### Crystals of space group Amm2 and their maximum atomic spin moments

Here are 20 crystals of space group Amm2. The columns show maximum atomic spin moments. These are calculated values. The method is PBE, and the program is SIESTA. One column is not computed: the mean atomic mass. It is taken from the formula.

\begin{tabular}{lrr}
\hline
crystal & mean atomic mass (u) & max. spin moment of an atom (μB) \\
\hline
Mn2Fe3Ni3Pt4 & 102.82 & 3.4 \\
Co5PdSiGe2 & 63.83 & 1.1 \\
CoNi2Pd3 & 82.60 & 2.0 \\
MnFeNi5Pt & 74.92 & 3.5 \\
NbFeSn2O6 & 48.22 & 4.0 \\
SrCaIr2O6 & 60.81 & 0.1 \\
Co3Ni5B4 & 42.79 & 0.7 \\
ZrMn2WO8 & 42.74 & 3.6 \\
ZrCo2WO8 & 43.41 & 2.9 \\
Fe7NiB4 & 41.07 & 2.1 \\
Ba2Sr2RhIrO8 & 62.36 & 0.8 \\
VWO5 & 44.97 & 0.8 \\
Al5CoNi2PtRu & 60.74 & 0.7 \\
Al5CoPt3Ru & 88.02 & 0.4 \\
Fe4NiPtB6 & 45.17 & 1.0 \\
Al5CoNiPt2Ru & 74.38 & 0.8 \\
Ba2NbFeO6 & 51.94 & 3.7 \\
Hf2MnAl2Mo & 93.64 & 2.5 \\
Be3CoO4 & 18.75 & 2.5 \\
Al5CoNi3Ru & 47.10 & 0.5 \\
\hline
\end{tabular}

The maximum atomic spin moment and the mean atomic mass show no clear relation in this table. NbFeSn2O6 has the largest maximum atomic spin moment in the table, at 4.0 μB. SrCaIr2O6 has the smallest, at 0.1 μB. Group the crystals by whether they contain manganese. The 4 that do average 3.2 μB in maximum atomic spin moment. The others average 1.5 μB.